Defect formation energy, gap between filled and empty levels and maximum shift of a host atom of point defects in crystals that contain oxygen

Below are the defect formation energy, gap between filled and empty levels and maximum shift of a host atom of 7 point defects in crystals that contain oxygen. The calculations used PBE+D3(BJ) as implemented in VASP 6.6.1.

| crystal | crystal structure | defect | defect formation energy (eV) | gap between filled and empty levels (eV) | max. shift of a host atom (Å) |
|---|---|---|---|---|---|
| V2O5 | P2_1/m | O interstitial, cell of 29 atoms | 0.98 | 0.6 | 0.68 |
| CdH2O2 | P-3m1 | Cd vacancy, cell of 29 atoms | 5.44 | 0.0 | 0.62 |
| Ge2CO2 | I-4m2 | Ge-on-C antisite, cell of 25 atoms | 3.02 | 0.4 | 0.33 |
| LaIO | P4/nmm | La vacancy, cell of 23 atoms | 11.63 | 0.0 | 0.28 |
| HgO | P3_121 | H interstitial, cell of 25 atoms | −0.27 | 0.0 | 0.28 |
| Al2AsPO8 | P222 | As-on-Al antisite (site 2 of 2), cell of 24 atoms | 5.98 | 2.7 | 0.23 |
| AlHO2 | Cmc2_1 | H vacancy, +0.8% biaxial strain in the (010) plane, cell of 31 atoms | 3.10 | 0.1 | 0.14 |

The maximum shift of a host atom does not follow the gap between filled and empty levels in any clear way here.

Each defect is neutral, and its energy is taken relative to the pure elements, with which atoms are exchanged.